**Mean nearest-neighbour distance, elastic constant C44 and elastic constant C13 computed for crystals of three elements**

For 14 crystals of three elements, the mean nearest-neighbour distance, elastic constant C44 and elastic constant C13 were calculated with PBEsol in VASP 6.6.1 and collected in the table below.

| crystal | mean nearest-neighbour distance (Å) | C44 (GPa) | C13 (GPa) |
|---|---|---|---|
| YH2Cl (P6/mmm) | 2.299 | 3.1 | 0.38 |
| LiTaF6 (R-3) | 1.924 | 3.0 | 1.97 |
| In3IBr2 (P-6m2) | 3.273 | 12.0 | 20.58 |
| NbSeF2 (P4/mmm) | 2.136 | 25.8 | 20.61 |
| AgNO3 (R3c) | 1.495 | 11.1 | 22.47 |
| ScTlSe2 (R-3m) | 2.834 | 33.5 | 33.50 |
| Hg3Te2Se (I-4m2) | 2.752 | 19.8 | 39.15 |
| LiScO2 (P4_12_12) | 1.959 | 30.1 | 58.70 |
| Zn2SeS (R-3m) | 2.554 | 45.1 | 59.82 |
| ZrSiS4 (I4_1/amd) | 2.207 | 46.3 | 60.75 |
| Y3InN4 (R-3m) | 2.394 | 91.3 | 91.85 |
| AlInO3 (R-3c) | 1.943 | 93.0 | 95.48 |
| NbNiGe (P6_3mc) | 2.459 | 92.3 | 122.70 |
| WSiC2 (P-4m2) | 1.940 | 65.9 | 177.23 |

Crystals with a higher elastic constant C13 tended to have a higher elastic constant C44 as well. Compared with AlInO3, WSiC2 had a higher elastic constant C13, 177.23 GPa against 95.48 GPa, but a lower elastic constant C44, 65.9 GPa against 93.0 GPa, contrary to the tendency. Taken separately, the 3 crystals that contain indium averaged 65.4 GPa in elastic constant C44, while the others averaged 34.2 GPa. Of the crystals listed, AlInO3 had the highest elastic constant C44, 93.0 GPa, and LiTaF6 had the lowest elastic constant C44, 3.0 GPa.